For 20 crystals of three elements, the densities of states near the Fermi level were calculated with rev-vdW-DF2, using Quantum ESPRESSO. The results are given in the following table. The mean atomic mass in the table is not a result of the calculations. It follows directly from the chemical formula.

| crystal | mean atomic mass (u) | DOS within 0.2 eV of the Fermi level (states/eV per atom) |
|---|---|---|
| HfPtTe4 (P2/m) | 147 | 0.384 |
| WPbSe4 (P2/m) | 118 | 0.356 |
| Sn2Te3Se (P3m1) | 117 | 0.573 |
| Sn2Te3S (P3m1) | 109 | 0.538 |
| Cd2TeSe (R-3m) | 108 | 0.355 |
| HfPdSe4 (P2/m) | 100 | 0.272 |
| TiReSe4 (P-6m2) | 92 | 0.708 |
| ZnSn2Se3 (I4/mmm) | 90 | 0.102 |
| ZnSnSe2 (Imma) | 86 | 0.268 |
| PbSnS3 (R3m) | 84 | 0.161 |
| HfWS4 (C2/m) | 82 | 0.502 |
| NbCoSe4 (P-6m2) | 78 | 0.768 |
| Sb2AsS2 (C2/m) | 77 | 0.017 |
| CdSiSe2 (P-6m2) | 75 | 0.260 |
| ZrW2S6 (P-3m1) | 72 | 0.335 |
| WSnS4 (P2/m) | 72 | 0.270 |
| TaSnS4 (P2/m) | 71 | 0.422 |
| ZrMoS4 (P2/m) | 53 | 0.616 |
| Ge2SnC3 (P3m1) | 50 | 0.193 |
| BaSiN2 (P-6m2) | 48 | 0.427 |

Among these crystals the density of states near the Fermi level is highest for NbCoSe4 (0.768 states/eV per atom) and lowest for Sb2AsS2 (0.017 states/eV per atom). The density of states near the Fermi level does not follow the mean atomic mass in any evident way here.